# Maximum gap near the Fermi level and change in volume per atom of point defects in crystals that contain lead

For this table we took 11 point defects in crystals that contain lead and ran r2SCAN+rVV10 calculations in the unnamed plane-wave code to get their maximum gap near the Fermi level and change in volume per atom.

| crystal | crystal structure | defect | max. gap near the Fermi level (eV) | change in volume (%) |
|---|---|---|---|---|
| PbSbS2Br | C2/m | Cl-doped, cell of 30 atoms | 1.169 | 2.25 |
| MgPbTeSe | R3m | Bi-doped, cell of 28 atoms | 0.707 | 0.00 |
| PbTiO3 | P4mm | Te-doped, cell of 40 atoms | 2.116 | -0.02 |
| ScTaPb2O6 | Pmm2 | Bi-doped, cell of 40 atoms | 2.826 | -0.23 |
| CaHf2PbO6 | Imm2 | Ag-doped, cell of 40 atoms | 3.626 | -0.39 |
| PbTe | rock salt | Na-doped, cell of 32 atoms | 0.950 | -1.24 |
| Zn3Pb5O8 | P4mm | Sb-doped, cell of 32 atoms | 0.491 | -1.36 |
| Pb4SeS3 | Cmmm | 6.25% Al, +1.5% biaxial strain in the (001) plane | 0.533 | -1.45 |
| SnPb5Te4S2 | Pm | Na-doped, cell of 24 atoms | 0.572 | -1.55 |
| SnPb3O6 | R-3 | As-doped, cell of 40 atoms | 0.566 | -1.67 |
| Pb3TeSeS | P3m1 | Ga-doped, cell of 24 atoms | 0.264 | -1.69 |

When we lined up maximum gap near the Fermi level against change in volume per atom, the crystals with a larger maximum gap near the Fermi level mostly had a larger change in volume per atom too, though not in every case. Ag-doped CaHf2PbO6 and Cl-doped PbSbS2Br were among the cases that broke the trend. With 3.626 eV, Ag-doped CaHf2PbO6 had a maximum gap near the Fermi level that was larger than the 1.169 eV of Cl-doped PbSbS2Br, and still its change in volume per atom of -0.39 % was smaller than the 2.25 % of Cl-doped PbSbS2Br. We saw the same thing again with Bi-doped ScTaPb2O6 and Bi-doped MgPbTeSe. Of the two, Bi-doped ScTaPb2O6 had the larger maximum gap near the Fermi level (2.826 eV versus 0.707 eV), and still it had the smaller change in volume per atom, -0.23 % versus 0.00 %.